The following 11 films that contain sodium were calculated with PBEsol in VASP, and the table reports their ionisation energy and band gap. All calculations start from structures relaxed with PBE.

| crystal | crystal structure | film | ionisation energy (eV) | band gap (eV) |
|---|---|---|---|---|
| RbNaICl(110) | P4mm | 6.5 Å | 5.94 | 4.07 |
| Na3AsS4(001) | P-42_1c | 18.0 Å | 5.90 | 1.60 |
| NaLiAl2S4(11-20) | P3m1 | 9.6 Å | 5.79 | 2.25 |
| Na3ICl2(10-10) | P-3m1 | 11.0 Å | 5.74 | 3.14 |
| NaAlO2(010) | Pna2_1 | 7.1 Å | 5.73 | 2.94 |
| Na2LaLuS4(010) | C2/m | 10.1 Å | 4.74 | 2.05 |
| Na2LiGaAs2(110) | Cmce | 13.9 Å | 4.16 | 0.68 |
| Na2S(010) | Pnma | 6.5 Å | 4.14 | 1.80 |
| NaS(10-10) | P-62m | 17.7 Å | 3.78 | 0.28 |
| NaLaO2(110) | – | 8 Å, La at the surface | 3.42 | 1.77 |
| NaMgAs(001) | P4/nmm | 21.6 Å | 3.02 | 0.94 |

A higher ionisation energy usually goes with a larger band gap in this table. A case that does not fit is the comparison of Na3AsS4(001) (ionisation energy 5.90 eV, band gap 1.60 eV) with NaAlO2(010) (ionisation energy 5.73 eV, band gap 2.94 eV), where the higher ionisation energy is accompanied by a smaller band gap.

A second departure is seen for Na2LiGaAs2(110) relative to NaLaO2(110): the ionisation energy of Na2LiGaAs2(110) is higher, 4.16 eV versus 3.42 eV, whereas its band gap is smaller, 0.68 eV versus 1.77 eV. Of all entries, RbNaICl(110) shows the largest band gap (4.07 eV). At the other end stands NaS(10-10), with 0.28 eV.